### Calculated outward shift of the neighbours and maximum shift of a host atom of point defects in crystals that contain aluminium

For 8 point defects in crystals that contain aluminium, the outward shift of the neighbours and maximum shift of a host atom were calculated with PBEsol. The calculations were run in VASP, and the results are collected in the table below.

```
crystal,crystal structure,defect,mean outward shift of neighbours (Å),max. shift of a host atom (Å)
TiVAl2O6,R-3,"Al-on-V antisite, cell of 40 atoms",-0.1,0.094
ScAlO3,R32,"Sc-on-Al antisite, cell of 40 atoms",0.1,0.163
AlGaIn2N4,P3m1,"Ga-on-In antisite (site 2 of 2), cell of 32 atoms",-0.1,0.165
Al5InN6,Cm,"Al vacancy (site 3 of 5), cell of 23 atoms",0.2,0.208
Al5Ni3,P4/mmm,"Ni vacancy (site 3 of 3), cell of 31 atoms",0.0,0.223
Al3Ga3As4P2,P3m1,"Ga vacancy (site 1 of 3), cell of 35 atoms",-0.3,0.361
AlIn2As2N,Imm2,"Al vacancy, cell of 29 atoms",0.7,0.729
Al2BiSb,Pm,"Sb vacancy (site 1 of 3), cell of 23 atoms",-0.3,0.857
```

No clear trend connects the outward shift of the neighbours with the maximum shift of a host atom here. A mean outward shift of the neighbours of 0.3 Å is found for the 3 crystals that contain indium. The rest of the table gives a mean of -0.1 Å.